The following table contains calculated maximum atomic spin moment and gap between filled and empty levels for 7 tellurium-doped crystals that contain oxygen. The calculations were done with PBEsol in VASP.

| crystal | crystal structure | defect | max. spin moment of an atom (μB) | gap between filled and empty levels (eV) |
|---|---|---|---|---|
| Cs6Cl4O | R-3c | Te-doped, cell of 44 atoms | 0.2 | 0.000 |
| CsClO3 | R3m | Te-doped, cell of 35 atoms | 0.2 | 0.468 |
| Li3ClO | Pm-3m | Te-doped, cell of 40 atoms | 0.3 | 0.000 |
| BaScIO2 | Cmcm | Te-doped, cell of 30 atoms | 0.4 | 0.026 |
| Al2O3 | R-3c | Te-doped, cell of 40 atoms | 0.4 | 0.503 |
| Sr2CrClO4 | Pbcm | Te-doped, cell of 32 atoms | 0.7 | 0.000 |
| NiO | R-3m | Te-doped, cell of 28 atoms | 1.3 | 0.000 |

The mean maximum atomic spin moment is 0.3 μB among the 4 crystals that contain chlorine and 0.7 μB among the others. Within this set, the gap between filled and empty levels and the maximum atomic spin moment vary without any evident connection.